## Lattice parameter b, shear modulus and lattice parameter a in crystals of space group P2/m that contain nitrogen, computed values

Using SevenNet with SevenNet-0, lattice parameter b, shear modulus and lattice parameter a were calculated for 8 crystals of space group P2/m that contain nitrogen. The table gives the results.

| crystal | b (Å) | shear modulus (GPa) | a (Å) |
|---|---|---|---|
| Zr2HfN3 | 3.2426 | 98 | 5.6288 |
| ZrHfNb2N4 | 3.1863 | 66 | 5.5074 |
| YScAl2N4 | 3.1218 | 85 | 5.4480 |
| ScAl2InN4 | 3.0682 | 107 | 5.2919 |
| HfTiTaNbN4 | 3.1085 | 84 | 5.2651 |
| HfTiTa2N4 | 3.0868 | 85 | 5.2532 |
| HfMo3N4 | 2.9029 | 127 | 5.0269 |
| WMo7N8 | 2.8682 | 136 | 4.9762 |

The lattice parameter a mostly follows the lattice parameter b: the larger the one, the larger the other, with some exceptions. Compare HfTiTaNbN4 with ScAl2InN4. The lattice parameter b of HfTiTaNbN4 is 3.1085 Å, that of ScAl2InN4 3.0682 Å, and yet the lattice parameter a of HfTiTaNbN4 (5.2651 Å) is smaller than that of ScAl2InN4 (5.2919 Å). The lattice parameter a ranges from 4.9762 Å for WMo7N8 to 5.6288 Å for Zr2HfN3.